## Crystals of space group I-4m2 compared by volume per atom and effective electron mass

We start from 10 crystals of space group I-4m2. For each of them the table gives the volume per atom and effective electron mass, calculated at the r2SCAN level with the unnamed code. Whether all of these crystals can be made is not something these calculations can show, and some of them exist only on paper.

<table>
<tr><th>crystal</th><th>volume per atom (Å³)</th><th>electron mass (mₑ)</th></tr>
<tr><td>AlGa4Sb5</td><td>29.0</td><td>0.040</td></tr>
<tr><td>Mg2Zn2HgSe5</td><td>25.4</td><td>0.151</td></tr>
<tr><td>AlGa2In2As5</td><td>24.9</td><td>0.053</td></tr>
<tr><td>Zn2Cd3TeS4</td><td>24.6</td><td>0.145</td></tr>
<tr><td>Mg2ZnSe2S</td><td>23.9</td><td>0.208</td></tr>
<tr><td>SrCu4PbO4</td><td>14.8</td><td>0.705</td></tr>
<tr><td>LuScNb2O8</td><td>13.5</td><td>1.073</td></tr>
<tr><td>Y5Sc3In4N12</td><td>13.2</td><td>0.302</td></tr>
<tr><td>ThHfSi2O8</td><td>12.1</td><td>1.875</td></tr>
<tr><td>Ti2SiGeO8</td><td>10.1</td><td>3.616</td></tr>
</table>

The volume per atom is largest for AlGa4Sb5, at 29.0 Å³, and smallest for Ti2SiGeO8, at 10.1 Å³. In most cases, the crystal with the larger effective electron mass has the smaller volume per atom. The tendency does not hold for Mg2Zn2HgSe5 and AlGa2In2As5. The effective electron mass of Mg2Zn2HgSe5 is larger, 0.151 mₑ against 0.053 mₑ, but its volume per atom, 25.4 Å³, is larger than that of AlGa2In2As5, 24.9 Å³. If we take only the 4 crystals that contain oxygen, we find a mean volume per atom of 12.6 Å³, compared with 23.5 Å³ for all others.